### Sheets that contain bismuth: band gap and interlayer binding energy

The table lists the band gap and interlayer binding energy of 13 sheets that contain bismuth. All values were calculated with PBE+D3(BJ) in GPAW 26.7.0.

```
crystal	form	band gap (eV)	binding energy of the two layers (J/m²)
Bi3N4	parallel, N over Bi	0.000	1.1129
InBiPBr	turned 180°, Bi over In	0.000	0.4555
ScBiTeSe2	turned 180°, Te over Sc	0.148	0.3629
InBiTe2Se	turned 180°, Te over Se	0.356	0.3912
MnBi2Te4	turned 180°, Te over Bi	0.425	0.4295
BiAsTeSe2	parallel, Te over Se	0.434	0.2559
BiSbTe2Se	turned 180°, Te over Bi	0.467	0.4066
BiSbSe3	parallel, Se over Se	0.510	0.2277
Bi2Se3	turned 180°, Se over Bi	0.537	0.3751
Bi2Se2S	parallel, Se over Bi	0.619	0.3373
BiSbTe3	parallel, Te over Te	0.636	0.2352
Bi2Te3	turned 180°, Te over Te	0.791	0.2230
Bi2TeSe2	parallel, Se over Bi	0.828	0.3398
```

Where the band gap is larger, the interlayer binding energy is usually lower. Compare Bi2TeSe2 and BiSbSe3. The band gap is 0.828 eV for Bi2TeSe2 and 0.510 eV for BiSbSe3, so Bi2TeSe2 has the larger band gap. Still, its interlayer binding energy of 0.3398 J/m² is higher than the 0.2277 J/m² of BiSbSe3.